Table of change in volume per atom, distance to the site's neighbours and substitution energy for sulfur-doped crystals

This table gives the change in volume per atom, distance to the site's neighbours and substitution energy of 13 sulfur-doped crystals, as obtained from SevenNet-l3i5 calculations carried out in SevenNet 0.13.0.

```
crystal,crystal structure,defect,change in volume (%),mean distance to neighbours (Å),substitution energy (eV)
B3PC6N2,P1,"S-doped, cell of 48 atoms",2.7,1.817,2.13
ZnGeO3,Pnma,"S-doped, cell of 40 atoms",3.0,2.250,3.06
GaN,zinc blende,"S-doped, cell of 32 atoms",3.5,2.264,0.87
Ti2CN,R-3m,"S-doped, cell of 28 atoms",3.2,2.313,1.50
HfTi2N3,P2/m,"S-doped, cell of 24 atoms",3.9,2.350,2.13
GdTaO4,C2/c,"S-doped, cell of 24 atoms",6.3,2.364,4.08
Ta2CN,Cmc2_1,"S-doped, cell of 32 atoms",2.3,2.413,1.79
YScAlN3,P3m1,"S-doped, cell of 24 atoms",5.1,2.423,0.39
Hf4CN2,I4/mmm,"S-doped, cell of 35 atoms",2.3,2.447,1.33
Ge3As4,P31c,"S-doped, cell of 28 atoms",-0.6,2.458,-0.37
SrMg2N2,P-3m1,"S-doped, cell of 30 atoms",4.1,2.512,-1.20
Ga4Sb3As,P-43m,"S-doped, cell of 32 atoms",-0.1,2.546,0.08
GaCdSbSe,R3m,"S-doped, cell of 52 atoms",-0.8,2.605,-0.35
```

In most cases, a higher substitution energy goes together with a smaller distance to the site's neighbours. S-doped GdTaO4 is an exception to this trend: its substitution energy is higher than that of S-doped GaN (4.08 eV against 0.87 eV), yet its distance to the site's neighbours is larger (2.364 Å against 2.264 Å). At the two ends of the range in substitution energy are S-doped GdTaO4, with 4.08 eV, and S-doped SrMg2N2, with -1.20 eV. We consider neutral defects only, and their energies are for atoms exchanged with the pure elements.